# Screening point defects in crystals that contain germanium by maximum shift of a host atom and outward shift of the neighbours

The maximum shift of a host atom and outward shift of the neighbours shown below for 9 point defects in crystals that contain germanium were calculated with PBEsol, with every run done in CP2K.

| crystal | crystal structure | defect | max. shift of a host atom (Å) | mean outward shift of neighbours (Å) |
|---|---|---|---|---|
| Si9Ge | R3m | Si vacancy (site 3 of 9), cell of 29 atoms | 0.445 | −0.339 |
| NbGe2 | P6_222 | Nb-on-Ge antisite, cell of 27 atoms | 0.093 | 0.007 |
| SiGe3 | P3m1 | Ge-on-Si antisite (site 1 of 3), cell of 36 atoms | 0.052 | 0.050 |
| SiGe7 | P3m1 | Si-on-Ge antisite (site 5 of 7), cell of 32 atoms | 0.054 | −0.041 |
| Si5Ge7 | P3m1 | Si vacancy (site 4 of 5), cell of 47 atoms | 0.370 | −0.291 |
| Ge2Sb2Te5 | Cm | Te vacancy (site 3 of 5), cell of 35 atoms | 0.392 | 0.126 |
| Si3Ge2Sn | Imm2 | Ge vacancy (next to 2 Ge and 2 Si), cell of 29 atoms | 2.078 | −0.598 |
| SiGe2Sn | Cm | Sn vacancy (site 2 of 3), cell of 35 atoms | 2.063 | −0.694 |
| GeSn2Te2Se | P3m1 | Sn vacancy (next to 6 Te), cell of 23 atoms | 0.351 | −0.091 |

The Ge-on-Si antisite in SiGe3 and the Ge vacancy in Si3Ge2Sn mark the lower and upper limits of the maximum shift of a host atom, with 0.052 Å and 2.078 Å respectively. Crystals with a larger maximum shift of a host atom tend to have a smaller outward shift of the neighbours, though not without exceptions. Compare the Te vacancy in Ge2Sb2Te5 and the Si-on-Ge antisite in SiGe7. The maximum shift of a host atom of the Te vacancy in Ge2Sb2Te5 (0.392 Å) is larger than that of the Si-on-Ge antisite in SiGe7 (0.054 Å), but the outward shift of the neighbours of the Te vacancy in Ge2Sb2Te5 (0.126 Å) is larger than that of the Si-on-Ge antisite in SiGe7 (−0.041 Å). Mean maximum shift of a host atom: 1.497 Å for the 3 crystals that contain tin, 0.234 Å for all others.